Table of computed minimum optical phonon frequency, maximum zone-centre phonon frequency without LO shift, density and mean nearest-neighbour distance for crystals that contain gallium

The table lists the minimum optical phonon frequency, maximum zone-centre phonon frequency without LO shift, density and mean nearest-neighbour distance of 8 crystals that contain gallium. We calculate all values with MACE-MPA-0 in MACE 0.3.16.

| crystal | structure | min. optical phonon at Γ (cm⁻¹) | max. phonon at Γ, no LO shift (cm⁻¹) | density (g/cm³) | mean nearest-neighbour distance (Å) |
|---|---|---|---|---|---|
| GaPbO2 | P6_3/mmc | −102.4 | 736.80 | 6.622 | 1.9818 |
| AlGaIn6N8 | P3m1 | 78.0 | 632.33 | 6.331 | 2.0280 |
| GaIn3N4 | P-43m | 115.5 | 584.89 | 6.552 | 2.0642 |
| AlGaHg2O4 | P-3m1 | −93.4 | 573.10 | 8.818 | 2.0957 |
| Al2Ga3InAs3N3 | P31m | 77.4 | 475.76 | 5.210 | 2.1113 |
| Ga4InSb4P | I-4 | 62.2 | 321.64 | 5.276 | 2.5624 |
| MgGa6Pd | P4/mmm | 38.5 | 233.09 | 6.010 | 2.6263 |
| YGaIn2As4 | Pmm2 | −67.0 | 178.53 | 6.192 | 2.7857 |

The mean nearest-neighbour distance ranges from 1.9818 Å for GaPbO2 to 2.7857 Å for YGaIn2As4. Sorting by maximum zone-centre phonon frequency without LO shift instead of by mean nearest-neighbour distance reverses the order of the crystals without exception.

We list imaginary phonon frequencies as negative numbers. Any negative entry therefore indicates that the structure is unstable in the form given.